Table of maximum shift of a host atom and outward shift of the neighbours for point defects in crystals that contain germanium

Using tblite, the maximum shift of a host atom and outward shift of the neighbours of the 13 point defects in crystals that contain germanium collected in this table were computed with GFN1-xTB.

```
crystal,crystal structure,defect,max. shift of a host atom (Å),mean outward shift of neighbours (Å)
Si3Ge2SnC2,P3m1,"Ge-on-Sn antisite, cell of 32 atoms",0.185,-0.167
Si2Ge,Pm,"Si vacancy (site 6 of 8), cell of 23 atoms",0.252,0.030
Si5Ge3Sn2,Cm,"Si-on-Sn antisite (next to 2 Ge and 2 Si), cell of 30 atoms",0.221,-0.191
SiGe7Sn4,P3m1,"Sn vacancy (site 2 of 4), cell of 35 atoms",0.513,-0.468
SiGe,R3m,"Ge vacancy (next to 4 Si), cell of 31 atoms",0.269,-0.244
GeC,P6_3mc,"C-on-Ge antisite (site 1 of 3), cell of 36 atoms",0.374,-0.369
Si3Ge3Sn2,Pm,"Ge-on-Sn antisite (site 1 of 2), cell of 32 atoms",0.178,-0.158
Si2Ge3Sn,Cm,"Si-on-Ge antisite (next to 1 Ge, 1 Si and 2 Sn), cell of 36 atoms",0.042,-0.032
Ge3Sn,P3m1,"Ge vacancy (next to 4 Ge), cell of 35 atoms",2.687,-0.672
Si4Ge3Sn3,R3m,"Si-on-Ge antisite (next to 1 Ge and 3 Si), cell of 30 atoms",0.055,-0.047
SiGe6Sn,P3m1,"Ge-on-Si antisite, cell of 32 atoms",0.040,0.026
Si4GeSn3,P3m1,"Ge-on-Si antisite (site 3 of 4), cell of 32 atoms",0.106,0.053
SiGe6,R-3m,"Si vacancy, cell of 55 atoms",2.219,-0.598
```

- At the upper end of the range of maximum shift of a host atom lies the Ge vacancy in Ge3Sn with 2.687 Å, and at the lower end the Ge-on-Si antisite in SiGe6Sn with 0.040 Å.
- In most cases, a larger outward shift of the neighbours goes together with a smaller maximum shift of a host atom.
- Compared with the Ge-on-Sn antisite in Si3Ge3Sn2, the Si vacancy in Si2Ge has a larger outward shift of the neighbours (0.030 Å vs. -0.158 Å) and still a larger maximum shift of a host atom (0.252 Å vs. 0.178 Å), contrary to the trend.
- The tendency is also broken by the Ge-on-Si antisite in Si4GeSn3 and the Si-on-Ge antisite in Si2Ge3Sn, since the Ge-on-Si antisite in Si4GeSn3, despite its larger outward shift of the neighbours (0.053 Å, compared with -0.032 Å for the Si-on-Ge antisite in Si2Ge3Sn), has a maximum shift of a host atom of 0.106 Å, which is larger than the 0.042 Å of the Si-on-Ge antisite in Si2Ge3Sn.